Using UPET 0.3.1 with PET-MAD-S 1.6, we calculated the mean nearest-neighbour distance, Young's modulus and bulk modulus of 11 crystals that contain titanium, and the results are collected in the table.

```
crystal           mean nearest-neighbour distance (Å)  Young's modulus (GPa)  bulk modulus (GPa)
Ti3CN2 (P-3m1)                                   2.12                 407.58                 252
ZrTiNb2N4 (C2/m)                                 2.17                 322.68                 243
TiWBC (R3m)                                      2.19                 396.47                 246
TiTaNb2C4 (P2/m)                                 2.21                 401.97                 236
Ti3VAl2N2 (P3m1)                                 2.23                 272.02                 140
Hf5TiC6 (C2/m)                                   2.27                 418.34                 221
ZrTiMoSi6 (P2)                                   2.54                 289.79                 153
HfTi3Si8 (C222)                                  2.55                 247.97                 130
TiNbGe4 (F222)                                   2.63                 219.42                 122
TiTaAl6 (Cmmm)                                   2.70                 228.45                 112
TiNbAl6 (C2/m)                                   2.70                 216.20                 110
```

Bulk modulus and mean nearest-neighbour distance tend to move in opposite directions here: where the bulk modulus is higher, the mean nearest-neighbour distance is usually smaller. TiWBC and ZrTiNb2N4 run against this tendency: TiWBC has the higher bulk modulus of the two (246 GPa against 243 GPa), yet its mean nearest-neighbour distance is larger (2.19 Å against 2.17 Å).